Calculated mean nearest-neighbour distance and degree of spin polarisation near the Fermi level for crystals that contain vanadium

The mean nearest-neighbour distance and degree of spin polarisation near the Fermi level shown here were obtained from r2SCAN calculations in VASP 6.6.1 for 8 crystals that contain vanadium.

```
crystal	mean nearest-neighbour distance (Å)	degree of spin polarisation (%)
TiVPb2O6 (P4/mmm)	2.110	99.99
VC (WC type)	2.112	8.69
Nb2VCN2 (I4mm)	2.114	35.80
VInAsN (P3m1)	2.202	37.46
VZnCu2S4 (I-4)	2.270	99.97
V3Si (P6_3/mmc)	2.599	21.89
VCl2 (fluorite)	2.696	100.00
VAg8 (I4/mmm)	2.888	36.36
```

Of all the crystals in the table, VAg8 had the largest mean nearest-neighbour distance (2.888 Å), and TiVPb2O6 had the smallest mean nearest-neighbour distance (2.110 Å). Within this set of crystals, mean nearest-neighbour distance and degree of spin polarisation near the Fermi level showed no clear connection. TiVPb2O6 and Nb2VCN2 had almost the same mean nearest-neighbour distance (2.110 Å and 2.114 Å), but their degree of spin polarisation near the Fermi level differed clearly, at 99.99 % and 35.80 %.